The table below lists the band gap, effective electron mass and effective hole mass of 8 crystals of four elements, as calculated with WC in GPAW 26.7.0. Before these calculations, the structures had been relaxed using PBEsol. The column of mean atomic mass followed from the formula alone and was not part of the calculated results. The band gaps obtained here with WC were likely to underestimate the measured ones, as is typical for this method.

<table>
<tr><th>crystal</th><th>structure</th><th>mean atomic mass (u)</th><th>band gap (eV)</th><th>electron mass (mₑ)</th><th>hole mass (mₑ)</th></tr>
<tr><td>Al2InSb2As</td><td>Cm</td><td>81</td><td>0.529</td><td>0.059</td><td>0.1</td></tr>
<tr><td>MgPbTeSe</td><td>P3m1</td><td>110</td><td>0.910</td><td>0.399</td><td>0.4</td></tr>
<tr><td>BeCd2Te2Se</td><td>I-4m2</td><td>95</td><td>0.924</td><td>0.102</td><td>0.2</td></tr>
<tr><td>Si2SnPbS6</td><td>R3</td><td>57</td><td>1.139</td><td>0.706</td><td>0.5</td></tr>
<tr><td>Zn6Te3Se2S</td><td>Pm</td><td>80</td><td>0.918</td><td>0.097</td><td>0.2</td></tr>
<tr><td>WMoPb2O8</td><td>I-4</td><td>69</td><td>2.637</td><td>1.096</td><td>1.3</td></tr>
<tr><td>ZnCd2Te2Se</td><td>I-4m2</td><td>104</td><td>0.572</td><td>0.057</td><td>0.1</td></tr>
<tr><td>Pb2SeSO6</td><td>Pm</td><td>62</td><td>2.817</td><td>0.578</td><td>1.7</td></tr>
</table>

A larger effective electron mass was usually found in the crystals whose effective hole mass was larger. One exception was Pb2SeSO6, whose effective hole mass of 1.7 mₑ was larger than the 0.5 mₑ of Si2SnPbS6, while its effective electron mass, 0.578 mₑ, was smaller than that of Si2SnPbS6, 0.706 mₑ. The largest effective electron mass in the table was that of WMoPb2O8 (1.096 mₑ), and the smallest was that of ZnCd2Te2Se (0.057 mₑ). The 4 crystals that contain lead had a mean effective electron mass of 0.695 mₑ, compared with 0.079 mₑ for the others.